**Point defects in crystals that contain tungsten: maximum gap near the Fermi level and distance to the site's neighbours**

Below are maximum gap near the Fermi level and distance to the site's neighbours of 9 point defects in crystals that contain tungsten. We calculated them with the unnamed code at the r2SCAN level.

```json
[
  {"crystal": "WO3", "crystal structure": "P6/mmm", "defect": "3.7% Si", "max. gap near the Fermi level (eV)": 1.705, "mean distance to neighbours (Å)": 1.6282},
  {"crystal": "BaCaW2O8", "crystal structure": "I-4", "defect": "Sr-doped, cell of 48 atoms", "max. gap near the Fermi level (eV)": 4.830, "mean distance to neighbours (Å)": 2.6365},
  {"crystal": "Mg3WN4", "crystal structure": "Pmn2_1", "defect": "V-doped, cell of 32 atoms", "max. gap near the Fermi level (eV)": 3.204, "mean distance to neighbours (Å)": 1.8100},
  {"crystal": "ZnWO4", "crystal structure": "P2/c", "defect": "S-doped, cell of 24 atoms", "max. gap near the Fermi level (eV)": 2.761, "mean distance to neighbours (Å)": 2.2368},
  {"crystal": "SrWO4", "crystal structure": "I4_1/a", "defect": "25% Lu", "max. gap near the Fermi level (eV)": 3.736, "mean distance to neighbours (Å)": 2.3720},
  {"crystal": "WMoTe4", "crystal structure": "–", "defect": "Ta-doped, sheet, cell of 36 atoms", "max. gap near the Fermi level (eV)": 1.048, "mean distance to neighbours (Å)": 2.7717},
  {"crystal": "WPb2O5", "crystal structure": "C2/m", "defect": "V-doped, cell of 32 atoms", "max. gap near the Fermi level (eV)": 3.143, "mean distance to neighbours (Å)": 1.7215},
  {"crystal": "Cu2WP2Cl2", "crystal structure": "–", "defect": "Nb-doped, sheet, cell of 28 atoms", "max. gap near the Fermi level (eV)": 0.492, "mean distance to neighbours (Å)": 2.3405},
  {"crystal": "HfW2O8", "crystal structure": "P-3m1", "defect": "Ta-doped, cell of 33 atoms", "max. gap near the Fermi level (eV)": 4.080, "mean distance to neighbours (Å)": 1.8476}
]
```

In these crystals, distance to the site's neighbours and maximum gap near the Fermi level do not appear to be related in any clear way. SrWO4 with 25% Lu and Nb-doped Cu2WP2Cl2 have nearly the same distance to the site's neighbours, 2.3720 Å and 2.3405 Å. Their maximum gap near the Fermi level differs clearly: 3.736 eV against 0.492 eV.